# Mean nearest-neighbour distance, band gap and layer spacing of sheets that contain antimony

The entries in the table are the mean nearest-neighbour distance, band gap and layer spacing of 8 sheets that contain antimony, computed with r2SCAN+D3(BJ) in VASP.

```
crystal	form	mean nearest-neighbour distance (Å)	band gap (eV)	layer spacing (Å)
BiSbTe2S	parallel, Te over S	2.9240	0.5	11.0069
BiSb3Te2Se4	3 layers	2.8249	0.8	9.9563
Sb4Te2Se3S	2 layers	2.8382	0.4	9.8657
AlSb	2 layers	2.7927	0.0	9.6275
GaSb	turned 180°, Sb over Ga	2.7516	0.0	9.3001
SbAsI3Cl3	2 layers	2.5008	2.8	6.4932
SbBr3	2 layers	2.6046	3.1	6.4301
VSbS4	3 layers	2.3905	0.0	5.7976
```

The largest layer spacing in the table belongs to BiSbTe2S (11.0069 Å), the smallest to VSbS4 (5.7976 Å). On the whole, the layer spacing is larger where the mean nearest-neighbour distance is larger. Sb4Te2Se3S and BiSb3Te2Se4 show that the rule can fail. The mean nearest-neighbour distance is larger for Sb4Te2Se3S (2.8382 Å) than for BiSb3Te2Se4 (2.8249 Å), whereas the layer spacing is smaller for Sb4Te2Se3S (9.8657 Å) than for BiSb3Te2Se4 (9.9563 Å).